## Crystals of two elements: volume per atom and density

For 10 crystals of two elements we have calculated the volume per atom and density with PBE, using VASP, and the results are collected in the following table. One column stands apart: the mean atomic mass is fixed by the formula and is not a result of the calculations. As a rule, PBE slightly overestimates volumes, so the densities it gives are slightly too low.

| crystal | structure | mean atomic mass (u) | volume per atom (Å³) | density (g/cm³) |
|---|---|---|---|---|
| Tl2Se | rutile | 163 | 59.4 | 4.54 |
| GaSb3 | Fm-3m | 109 | 25.6 | 7.05 |
| Sb2As | R3m | 106 | 26.7 | 6.59 |
| BiSe4 | Fd-3m | 105 | 28.4 | 6.13 |
| GaAs | rock salt | 72 | 19.7 | 6.09 |
| RbZn2 | P4/nmm | 72 | 31.3 | 3.83 |
| GaN | Pmmm | 42 | 12.2 | 5.70 |
| Li4Ru | I4/m | 26 | 14.2 | 3.02 |
| AlN | R-3m | 20 | 8.4 | 4.04 |
| MgH2 | Cmme | 9 | 20.6 | 0.71 |

Of all the crystals in the table, Tl2Se has the largest volume per atom, 59.4 Å³, and AlN the smallest, 8.4 Å³. On the whole, the volume per atom is larger where the mean atomic mass is higher. This is a tendency, not a strict law. Compare GaSb3 with RbZn2. The mean atomic mass is 109 u for GaSb3 and 72 u for RbZn2, so that of GaSb3 is higher. Even so, the volume per atom of GaSb3, 25.6 Å³, is smaller than that of RbZn2, 31.3 Å³.